For 10 potassium vacancies, I calculated the outward shift of the neighbours, defect formation energy, maximum gap near the Fermi level and maximum shift of a host atom with PBEsol, using Quantum ESPRESSO. The values are collected below.

| crystal | crystal structure | defect | mean outward shift of neighbours (Å) | defect formation energy (eV) | max. gap near the Fermi level (eV) | max. shift of a host atom (Å) |
|---|---|---|---|---|---|---|
| CsKF2 | P4/mmm | K vacancy, cell of 31 atoms | 0.314 | 4.8 | 5.378 | 0.33 |
| KHF2 | I4/mcm | K vacancy, cell of 31 atoms | 0.151 | 6.8 | 7.280 | 0.25 |
| KBr | CsCl type | K vacancy, cell of 31 atoms | 0.108 | 4.0 | 4.057 | 0.22 |
| KI | rock salt | K vacancy, cell of 31 atoms | 0.066 | 4.3 | 3.938 | 0.07 |
| K4PtGeF12 | P-3m1 | K vacancy (site 2 of 2), cell of 35 atoms | 0.053 | 5.5 | 2.619 | 0.21 |
| K2GeF6 | P-3m1 | K vacancy, cell of 26 atoms | 0.048 | 7.1 | 6.176 | 0.20 |
| KTaO3 | cubic perovskite | K vacancy, cell of 34 atoms | 0.028 | 4.5 | 2.213 | 0.03 |
| KNbO3 | Amm2 | K vacancy, cell of 29 atoms | 0.027 | 4.6 | 2.007 | 0.04 |
| K2TaNbO6 | Fm-3m | K vacancy, cell of 39 atoms | 0.024 | 4.4 | 1.966 | 0.11 |
| K3Ta2NbO9 | P4/mmm | K vacancy (site 2 of 2), cell of 29 atoms | 0.020 | 4.5 | 1.518 | 0.04 |

The largest outward shift of the neighbours in the table belongs to the K vacancy in CsKF2 (0.314 Å), and the smallest to the K vacancy in K3Ta2NbO9 (0.020 Å). There is a general tendency for the maximum gap near the Fermi level to be larger in crystals whose outward shift of the neighbours is larger, with some departures. This does not hold for the K vacancy in KBr and the K vacancy in K2GeF6. Although the outward shift of the neighbours of the K vacancy in KBr is larger (0.108 Å compared with 0.048 Å), its maximum gap near the Fermi level is smaller (4.057 eV compared with 6.176 eV).